Young's modulus and bulk modulus for a set of crystals that contain aluminium

Here are 12 crystals that contain aluminium with their Young's modulus and bulk modulus. None of these numbers were measured. They come from PET-OMAD-S calculations run in UPET.

| crystal | structure | Young's modulus (GPa) | bulk modulus (GPa) |
|---|---|---|---|
| Al3Ga3WO12 | R3 | 255.6 | 213 |
| Al3Co | P4/mmm | 106.5 | 108 |
| Al3SbAs2 | P3m1 | 83.0 | 61 |
| AlRu4Si3 | Im-3m | 293.7 | 237 |
| Al2AsP | P2_1/m | 85.8 | 67 |
| ScAlGa | Imma | 145.1 | 85 |
| AlGa2InSb4 | Pmm2 | 62.0 | 47 |
| YVAl6 | Cmmm | 154.1 | 94 |
| YSc2AlN4 | C2/m | 312.9 | 189 |
| Al2Ga2InSb5 | Cm | 64.3 | 48 |
| AlAg3 | Cu3Au type | 79.3 | 106 |
| Sc4Al2GaInN8 | P2/m | 339.8 | 201 |

There is a clear trend. A higher bulk modulus tends to come with a higher Young's modulus. A few crystals may break it. Al3Ga3WO12 and YSc2AlN4 go against the trend. The bulk modulus is 213 GPa for Al3Ga3WO12 and 189 GPa for YSc2AlN4. But the Young's modulus is 255.6 GPa for Al3Ga3WO12 and 312.9 GPa for YSc2AlN4, so it is lower for Al3Ga3WO12. 3 crystals in the table contain antimony. Their mean bulk modulus is 52 GPa. For the rest, it is 144 GPa.